# Bulk modulus and band gap of crystals that contain oxygen

Table of bulk modulus and band gap for 8 crystals that contain oxygen. The calculations were done in the unnamed code with r2SCAN.

| crystal | structure | bulk modulus (GPa) | band gap (eV) |
|---|---|---|---|
| WO | Pm-3m | 325.56 | 0.0 |
| ZrSi3O8 | P2/m | 280.04 | 1.8 |
| ZnCdCu2O4 | P4/mmm | 178.02 | 0.0 |
| Zn6WO8 | Fm-3m | 128.85 | 0.0 |
| TiSiO4 | F-43m | 121.56 | 4.6 |
| LiNbO3 | R-3 | 90.56 | 4.4 |
| K3NaS2O8 | P-3m1 | 38.27 | 6.4 |
| CsClO3 | R3m | 18.02 | 5.8 |

There is a general tendency for a higher bulk modulus to come with a smaller band gap. ZrSi3O8 and Zn6WO8 don't fit this. The bulk modulus of ZrSi3O8 is higher (280.04 GPa vs. 128.85 GPa), but its band gap of 1.8 eV is larger than the 0.0 eV of Zn6WO8.